**Calculated elastic constant C13, minimum optical phonon frequency and longitudinal speed of sound of crystals of three elements**

For 14 crystals of three elements, we calculated the elastic constant C13, minimum optical phonon frequency and longitudinal speed of sound using SevenNet-0 as implemented in SevenNet, and the results are collected here. The mean atomic mass is not a calculated result but follows directly from the formula.

| crystal | structure | C13 (GPa) | min. optical phonon at Γ (cm⁻¹) | mean atomic mass (u) | longitudinal speed of sound (km/s) |
|---|---|---|---|---|---|
| HfAlC2 | R-3m | 123.9 | 196.1 | 57.37 | 6.526 |
| VCr2N3 | P-6m2 | 235.4 | 135.8 | 32.83 | 8.783 |
| TaNbN2 | P-62m | 214.0 | 119.3 | 75.47 | 6.823 |
| Ni6Si2Ge | P-62m | 164.6 | 107.4 | 53.44 | 5.584 |
| HfVB2 | P4/mmm | 59.6 | 103.8 | 62.76 | 6.290 |
| TaNbCo6 | P4/mmm | 197.0 | 98.3 | 78.43 | 5.349 |
| NbAlCo2 | P4/mmm | 196.1 | 84.7 | 59.44 | 6.140 |
| Zr3HfN4 | P4/mmm | 167.0 | 66.2 | 63.52 | 6.789 |
| AlCo2Mo | P4/mmm | 130.7 | 64.0 | 60.20 | 4.867 |
| Mg2Ni3B | R-3m | 91.5 | 42.6 | 39.25 | 6.209 |
| FeAuSe2 | R3m | 28.4 | 38.9 | 102.69 | 2.621 |
| SnPb6Te7 | R-3 | 30.2 | 37.4 | 161.08 | 2.965 |
| Zn5Te4Se | R3m | 29.8 | 27.8 | 91.63 | 3.527 |
| Zn5PbSe6 | P3m1 | 32.2 | 16.4 | 83.99 | 3.545 |

The elastic constant C13 and the longitudinal speed of sound broadly rise together: where the elastic constant C13 is higher, the longitudinal speed of sound is mostly higher. For TaNbCo6 and HfAlC2 the pattern is reversed: TaNbCo6 leads in elastic constant C13 (197.0 GPa against 123.9 GPa), yet its longitudinal speed of sound is lower (5.349 km/s against 6.526 km/s). The mean elastic constant C13 comes to 30.1 GPa across the 3 crystals that contain selenium, and to 146.4 GPa across the others. The elastic constant C13 is highest for VCr2N3 (235.4 GPa) and lowest for FeAuSe2 (28.4 GPa).